**Shear modulus and longitudinal speed of sound of crystals of four elements**

Using the unnamed code and PBEsol, the shear modulus and longitudinal speed of sound were calculated for 7 crystals of four elements, as listed in the table below.

```
crystal             shear modulus (GPa)  longitudinal speed of sound (km/s)
CdCu2SiTe4 (Aem2)                    17                                3.59
MnFeC2O6 (R-3)                       28                                6.28
Al4GeSb2Te (I-42m)                   29                                4.73
Cd2Ge2As3P (C2)                      31                                4.40
Ge4Te2SeS (P2/m)                     47                                4.56
NbAlMoC (P-6m2)                     127                                7.25
Si3Ge4SnC8 (Fmm2)                   151                                8.66
```

A higher longitudinal speed of sound tends to come with a higher shear modulus in this table. It does not hold for MnFeC2O6 and Cd2Ge2As3P. Here the crystal with the higher longitudinal speed of sound, MnFeC2O6 (6.28 km/s against 4.40 km/s), is also the one whose shear modulus is lower (28 GPa against 31 GPa). The shear modulus ranges from 17 GPa for CdCu2SiTe4 up to 151 GPa for Si3Ge4SnC8.